The table gives calculated values of the effective electron mass and band gap for 17 crystals of space group P1. The calculations were done in Quantum ESPRESSO with PBEsol.

```
crystal         electron mass (mₑ)  band gap (eV)
GaIn5As2P4                    0.03          0.361
YZn2InSi2N6                   0.27          1.894
SiGe2CN4O2                    0.59          3.614
AlGaB2N4                      0.56          3.095
K8TiPbO8                      0.78          1.965
YAlGaN3                       0.63          2.301
TiSi2GeN4O2                   1.90          2.626
AlGaIn2Te6                    0.15          0.586
Zn4Si2GeSnN8                  0.23          1.878
Mg4Si2GeSnO12                 0.47          2.862
HfSiGeO6                      0.58          4.459
AlGa3In8P12                   0.08          0.823
SiGeSn2O8                     0.43          2.214
Ge3Se5O                       0.63          0.939
ScTiInSiO7                    0.91          3.462
Na4ZrSnSe6                    0.32          0.636
Hf3Si2Ge2SnO16                1.25          3.675
```

Of the crystals in the table, HfSiGeO6 has the largest band gap, at 4.459 eV, and GaIn5As2P4 has the smallest band gap, at 0.361 eV. As a rough trend, the effective electron mass is larger for crystals whose band gap is larger. HfSiGeO6 and TiSi2GeN4O2 go against this tendency. HfSiGeO6 has the larger band gap of the two (4.459 eV against 2.626 eV), but its effective electron mass (0.58 mₑ) is smaller than that of TiSi2GeN4O2 (1.90 mₑ).